We calculate the band gap on the k-point mesh, maximum atomic spin moment and volume per atom of 10 crystals of space group C2/m with PBE+U, running VASP, and collect the results in this table. Gaps under 0.1 eV are given as zero.

| crystal | gap on the k-point mesh (eV) | max. spin moment of an atom (μB) | volume per atom (Å³) |
|---|---|---|---|
| CsVMo2O8 | 2.04 | 1.8 | 20.12 |
| LiVCo2O6 | 1.58 | 0.0 | 10.50 |
| Li2Co2TeO6 | 1.51 | 2.7 | 10.87 |
| Cs2LiNi3F12 | 1.14 | 1.1 | 14.73 |
| Na3Co2BiO6 | 0.54 | 2.7 | 12.03 |
| Co2IrMoO8 | 0.25 | 2.8 | 12.66 |
| MnSbO3 | 0.00 | 4.1 | 12.78 |
| Mn5Co2BiO12 | 0.00 | 4.0 | 10.52 |
| NbMn3Ag2O8 | 0.00 | 4.0 | 12.89 |
| V7PbO12 | 0.00 | 1.9 | 11.06 |

The maximum atomic spin moment ranges from 0.0 μB for LiVCo2O6 to 4.1 μB for MnSbO3. As a rule, though not without exceptions, the band gap on the k-point mesh is smaller where the maximum atomic spin moment is larger. The tendency does not hold for Co2IrMoO8 and V7PbO12. Although Co2IrMoO8 has a larger maximum atomic spin moment (2.8 μB, against 1.9 μB for V7PbO12), its band gap on the k-point mesh of 0.25 eV is larger than the 0.00 eV of V7PbO12. For the 3 crystals that contain manganese, the maximum atomic spin moment averages 4.0 μB, compared with 1.9 μB for the rest. Calculations of this kind cannot tell whether every crystal here can be made. Some of them exist only on paper.